### Minimum optical phonon frequency, lattice parameter a and maximum zone-centre phonon frequency without LO shift across crystals with the half-Heusler structure that contain germanium

The table below lists minimum optical phonon frequency, lattice parameter a and maximum zone-centre phonon frequency without LO shift for 7 crystals with the half-Heusler structure that contain germanium, all calculated with PET-MAD-S 1.6 in UPET 0.3.1.

| crystal | min. optical phonon at Γ (cm⁻¹) | a (Å) | max. phonon at Γ, no LO shift (cm⁻¹) |
|---|---|---|---|
| TiPtGe | 207.0 | 5.95 | 249.2 |
| ScInGe | 23.7 | 6.63 | 169.6 |
| TaIrGe | 175.8 | 6.00 | 211.9 |
| ZrPtGe | 179.3 | 6.17 | 203.4 |
| HfPtGe | 166.6 | 6.12 | 190.4 |
| YPdGe | 130.0 | 6.39 | 178.9 |
| ScHgGe | 137.9 | 6.45 | 184.8 |

ScInGe comes out with the largest lattice parameter a, 6.63 Å. The smallest lattice parameter a belongs to TiPtGe, at 5.95 Å. On the whole, crystals with a higher maximum zone-centre phonon frequency without LO shift have a smaller lattice parameter a, though not every pair follows this.

ZrPtGe and HfPtGe don't fit this. The maximum zone-centre phonon frequency without LO shift of ZrPtGe is higher (203.4 cm⁻¹ vs. 190.4 cm⁻¹), but its lattice parameter a of 6.17 Å is larger than the 6.12 Å of HfPtGe. Down the group the lattice parameter a goes back and forth, as TiPtGe 5.95 Å, ZrPtGe 6.17 Å, HfPtGe 6.12 Å shows.